We consider 18 films with (100) faces. Their ionisation energy and minimum direct gap were calculated at the r2SCAN level with the unnamed plane-wave code and are listed in the table. All structures used here were relaxed beforehand with PBEsol.

| crystal | crystal structure | film | ionisation energy (eV) | minimum direct gap (eV) |
|---|---|---|---|---|
| Ca4Bi2O(100) | I4/mmm | 4.7 Å | 3.33 | 0.82 |
| CsAg3S2(100) | C2/m | 7.3 Å | 4.13 | 1.28 |
| Sn2Pb3Te4Se(100) | I4mm | 8.9 Å | 4.61 | 0.67 |
| SiGe(100) | C2/c | 9.6 Å, H-capped | 4.79 | 1.33 |
| Si2Ge4Sn3C(100) | Imm2 | 4.0 Å | 4.81 | 0.54 |
| Ga5SbAs2P2(100) | Imm2 | 8.0 Å | 4.87 | 1.02 |
| In5Sb2P3(100) | I-4m2 | 4.3 Å | 4.95 | 1.30 |
| Ga3In2As5(100) | I-4m2 | 8.2 Å | 5.09 | 1.29 |
| AlIn2SbP2(100) | Imm2 | 10.5 Å | 5.13 | 1.32 |
| ZnBeGeSnP4(100) | I-4 | 13.5 Å | 5.14 | 0.32 |
| PtSnTe4(100) | C2/m | 5.5 Å | 5.17 | 0.70 |
| AlB2PN2(100) | Imm2 | 5.1 Å | 5.39 | 1.15 |
| Zn5Te2S3(100) | C2 | 13.4 Å | 5.67 | 1.63 |
| Li3PS4(100) | I-42m | 13.9 Å | 5.96 | 2.56 |
| Al5As2P3(100) | Imm2 | 3.9 Å | 6.14 | 2.52 |
| MgZn4O5(100) | I-4 | 3.6 Å | 6.56 | 1.94 |
| AlGa2InO6(100) | – | 13 Å, Al at the surface | 6.85 | 2.65 |
| GaInO3(100) | – | 13 Å, In at the surface | 7.02 | 2.50 |

A larger minimum direct gap is mostly accompanied by a higher ionisation energy in this set, though not in every case. CsAg3S2(100) runs against this trend. Its minimum direct gap is larger than that of ZnBeGeSnP4(100) (1.28 eV against 0.32 eV), yet its ionisation energy is lower (4.13 eV against 5.14 eV). The minimum direct gap ranges from 0.32 eV for ZnBeGeSnP4(100) to 2.65 eV for AlGa2InO6(100).